## Crystals of three elements: maximum atomic spin moment, formation energy and volume per atom

For 15 crystals of three elements, the table reports the maximum atomic spin moment, formation energy and volume per atom. These are calculated values: VASP 6.6.1 was used with PBE+U throughout. The mean atomic mass needs no calculation. It is given by the formula of each crystal.

| crystal | max. spin moment of an atom (μB) | formation energy (eV/atom) | mean atomic mass (u) | volume per atom (Å³) |
|---|---|---|---|---|
| Gd4InIr (F-43m) | 7.03 | −0.514 | 156.0 | 27.79 |
| Sr2EuIn7 (Cmcm) | 6.76 | −0.402 | 113.1 | 30.16 |
| EuRhAs2 (Pnma) | 6.72 | −0.807 | 101.2 | 21.84 |
| Gd2Cd6Si3 (P-62m) | 6.94 | −0.159 | 97.6 | 22.24 |
| Gd3Ga2Ni6 (Im-3m) | 6.96 | −0.497 | 87.6 | 16.32 |
| EuCo8P5 (Pmmn) | 6.68 | −0.684 | 55.6 | 12.27 |
| Gd2Mg17Tc4 (I-42m) | 6.95 | 0.119 | 48.5 | 22.37 |
| Zr2NiO5 (Cmcm) | 1.80 | −3.181 | 40.1 | 13.65 |
| MnCu2O4 (Imma) | 4.00 | −1.211 | 35.1 | 12.55 |
| Ca2Ni9O13 (C2/m) | 1.74 | −1.467 | 34.0 | 10.11 |
| RbCr2F7 (P2/m) | 2.90 | −3.062 | 32.2 | 16.94 |
| NbV3O8 (Cm) | 1.84 | −2.639 | 31.1 | 12.78 |
| Cr2CoO5 (P2_1) | 2.95 | −1.735 | 30.4 | 11.68 |
| Ca3Fe2O6 (I4/mmm) | 4.13 | −2.579 | 29.8 | 12.83 |
| CrAl3O6 (R3) | 2.93 | −3.148 | 22.9 | 9.14 |

Of all crystals in the table, Gd4InIr has the largest maximum atomic spin moment (7.03 μB) and Ca2Ni9O13 the smallest (1.74 μB). There is a tendency, with some exceptions, for the formation energy to be higher in crystals where the maximum atomic spin moment is larger.

Not every pair follows the trend. CrAl3O6, whose maximum atomic spin moment is larger than that of Ca2Ni9O13 (2.93 μB versus 1.74 μB), has a formation energy of −3.148 eV/atom, which is lower than the −1.467 eV/atom found for Ca2Ni9O13. The same kind of exception appears for Gd4InIr and Gd2Cd6Si3. Although Gd4InIr has the larger maximum atomic spin moment, with 7.03 μB against 6.94 μB, the formation energy of Gd4InIr is lower, at −0.514 eV/atom compared with −0.159 eV/atom for Gd2Cd6Si3. RbCr2F7 and Cr2CoO5 are a useful pair to compare. Their maximum atomic spin moment is nearly equal, 2.90 μB and 2.95 μB, while the formation energy differs clearly, −3.062 eV/atom and −1.735 eV/atom.